The mean nearest-neighbour distance, elastic constant C33, shear modulus and elastic constant C11 of crystals of space group R3m from calculation

All values in the table were calculated with SevenNet-l3i5 in SevenNet 0.13.0 and give the mean nearest-neighbour distance, elastic constant C33, shear modulus and elastic constant C11 of 13 crystals of space group R3m.

| crystal | mean nearest-neighbour distance (Å) | C33 (GPa) | shear modulus (GPa) | C11 (GPa) |
|---|---|---|---|---|
| Zr2VMo2N5 | 2.156 | 364 | 64 | 425 |
| VMoC | 2.052 | 272 | 63 | 335 |
| Zr2Hf3B4N | 2.390 | 281 | 93 | 306 |
| MgZnO2 | 1.995 | 211 | 42 | 199 |
| CoCuSi2As2 | 2.387 | 146 | 24 | 197 |
| B4SbAs5 | 2.149 | 130 | 28 | 151 |
| InNiAg2Au | 2.772 | 190 | 17 | 112 |
| In2Pd3PCl | 2.467 | 108 | 19 | 97 |
| Ga7As5N2 | 2.252 | 138 | 24 | 95 |
| Ga7Sb2As5 | 2.507 | 93 | 26 | 93 |
| Zn5Te4S | 2.580 | 87 | 20 | 79 |
| MgHgS2 | 2.505 | 72 | 15 | 74 |
| Zn4HgTe2Se3 | 2.557 | 88 | 17 | 72 |

In the table, the highest elastic constant C11 belongs to Zr2VMo2N5 (425 GPa) and the lowest elastic constant C11 to Zn4HgTe2Se3 (72 GPa). Crystals with a higher elastic constant C11 tend to have a higher elastic constant C33.

Compared with Zr2Hf3B4N, VMoC has the higher elastic constant C11 (335 GPa against 306 GPa), yet its elastic constant C33 is lower, at 272 GPa against 281 GPa. The mean elastic constant C11 is 275 GPa for the 3 crystals that contain nitrogen and 141 GPa for the others.